# Maximum gap near the Fermi level, defect formation energy, outward shift of the neighbours and maximum shift of a host atom of point defects in crystals that contain gallium

The numbers in this table are calculated, not measured: maximum gap near the Fermi level, defect formation energy, outward shift of the neighbours and maximum shift of a host atom for 20 point defects in crystals that contain gallium, from r2SCAN runs in VASP.

| crystal | crystal structure | defect | max. gap near the Fermi level (eV) | defect formation energy (eV) | mean outward shift of neighbours (Å) | max. shift of a host atom (Å) |
|---|---|---|---|---|---|---|
| ZnGa2O4 | spinel | Ga vacancy, cell of 27 atoms | 2.257 | 9.60 | 0.18 | 0.204 |
| AlGa2InO6 | R3 | In-on-Al antisite, cell of 40 atoms | 3.347 | 4.32 | 0.17 | 0.229 |
| Ga2In2AsP3 | R3m | In-on-Ga antisite (next to 1 As and 3 P), cell of 32 atoms | 0.659 | 0.11 | 0.12 | 0.161 |
| RbHf2GaO6 | P4/mmm | O vacancy (4-fold site), cell of 29 atoms | 3.063 | 2.28 | 0.20 | 0.880 |
| Ga3InN4 | P3m1 | N vacancy (site 2 of 4), cell of 31 atoms | 1.347 | 3.85 | -0.04 | 0.159 |
| AlGa2InAs4 | Pm | Al vacancy, cell of 31 atoms | 0.483 | 3.96 | -0.19 | 0.502 |
| Ga5InN6 | P3m1 | N vacancy (site 1 of 6), cell of 35 atoms | 1.190 | 3.53 | -0.07 | 0.266 |
| Al4GaAsP4 | Cm | P vacancy (site 1 of 4), cell of 29 atoms | 1.121 | 4.84 | -0.17 | 0.244 |
| Ga2AsP | R3m | Ga-on-As antisite, cell of 28 atoms | 0.889 | 2.55 | -0.01 | 0.075 |
| AlGa2In2As5 | Cm | As vacancy (next to 3 Ga and 1 In), cell of 29 atoms | 0.425 | 3.26 | -0.19 | 0.982 |
| Al4GaSb2As3 | Imm2 | As-on-Al antisite (next to 2 As and 2 Sb), cell of 30 atoms | 0.653 | 2.10 | 0.13 | 0.240 |
| GaInO3 | R3c | Ga-on-In antisite, cell of 40 atoms | 2.349 | -0.33 | -0.12 | 0.163 |
| AlGaIn2AsP3 | Amm2 | Al-on-In antisite, cell of 32 atoms | 1.210 | -0.68 | -0.14 | 0.147 |
| Al3Ga2Sb4P | R3m | Sb-on-Al antisite (next to 3 P and 1 Sb), cell of 30 atoms | 0.733 | 1.37 | 0.24 | 0.334 |
| Sc3AlGaN5 | I4mm | Sc-on-Al antisite, cell of 50 atoms | 0.732 | -2.27 | 0.09 | 0.137 |
| AlGaIn2O6 | P-6m2 | Ga-on-In antisite, cell of 30 atoms | 2.349 | -0.27 | -0.13 | 0.134 |
| Al2Ga4As3P3 | P3m1 | P-on-Al antisite (next to 4 P), cell of 36 atoms | 0.294 | 3.35 | 0.03 | 0.094 |
| Ga2Si2O7 | C2/m | Si-on-Ga antisite, cell of 33 atoms | 4.094 | 0.66 | -0.24 | 0.661 |
| Al3GaAs2P2 | Pm | P-on-Al antisite (site 3 of 3), cell of 32 atoms | 0.718 | 3.47 | 0.06 | 0.117 |
| Al2GaAs3 | Cm | As vacancy (site 3 of 6), cell of 35 atoms | 0.759 | 4.17 | -0.21 | 0.480 |

Of all crystals in the table, the As vacancy in AlGa2In2As5 has the largest maximum shift of a host atom (0.982 Å) and the Ga-on-As antisite in Ga2AsP the smallest maximum shift of a host atom (0.075 Å). We see no clear connection between defect formation energy and maximum shift of a host atom for these crystals. We treat the defects as neutral and give their energies for exchange of atoms with the pure elements.